The minimum optical phonon frequency and band gap of the 9 crystals of space group R3 in the following table are calculated values, obtained with PBEsol as implemented in CP2K 2026.2.

<table>
<tr><th>crystal</th><th>min. optical phonon at Γ (cm⁻¹)</th><th>band gap (eV)</th></tr>
<tr><td>Sc3AlO6</td><td>216.58</td><td>4.37</td></tr>
<tr><td>AlIn3O6</td><td>132.29</td><td>1.50</td></tr>
<tr><td>Ni3RuSi3Ge</td><td>120.95</td><td>0.00</td></tr>
<tr><td>AlBi3O6</td><td>88.11</td><td>2.10</td></tr>
<tr><td>Ge7Te6Se</td><td>64.99</td><td>0.29</td></tr>
<tr><td>Ti3WPb3O12</td><td>53.31</td><td>3.45</td></tr>
<tr><td>WSn3Pb3O12</td><td>52.56</td><td>2.11</td></tr>
<tr><td>LuTaPb2O6</td><td>52.05</td><td>1.63</td></tr>
<tr><td>WSi3Pb3O12</td><td>51.68</td><td>3.85</td></tr>
</table>

The band gap and the minimum optical phonon frequency show no clear relation to each other in this table.